# Crystals of space group Pm: density and formation energy

The table below contains 11 crystals of space group Pm. For each of them it gives the density and formation energy, which were calculated with LDA using SIESTA 5.4.2.

| crystal | density (g/cm³) | formation energy (eV/atom) |
|---|---|---|
| MgZn2GaInO6 | 5.7 | -2.16 |
| WMoS4 | 6.6 | -0.94 |
| Si3Ge2SnN8 | 4.6 | -0.87 |
| Ti3NiSi4 | 4.8 | -0.65 |
| ReMo3Te3S5 | 7.2 | -0.61 |
| Sn4SeS7 | 4.9 | -0.59 |
| Ni3RuSi3Ge | 7.3 | -0.54 |
| V2CoPtSi4 | 7.6 | -0.49 |
| Ni2PdRuGe4 | 9.1 | -0.33 |
| Mg2GaIn2Hg | 7.3 | -0.15 |
| In3Ag3Sn2 | 8.4 | 0.03 |

The highest density in the table belongs to Ni2PdRuGe4, at 9.1 g/cm³. The lowest belongs to Si3Ge2SnN8, at 4.6 g/cm³. The formation energy and the density tend to go together in this table: a higher formation energy usually comes with a higher density. Not every pair follows the trend. Si3Ge2SnN8, whose formation energy is higher than that of MgZn2GaInO6 (-0.87 eV/atom versus -2.16 eV/atom), has a density of 4.6 g/cm³, which is lower than the 5.7 g/cm³ found for MgZn2GaInO6. Another case is Ti3NiSi4, whose formation energy of -0.65 eV/atom is higher than the -0.94 eV/atom of WMoS4, while its density, 4.8 g/cm³, is lower than the 6.6 g/cm³ of WMoS4.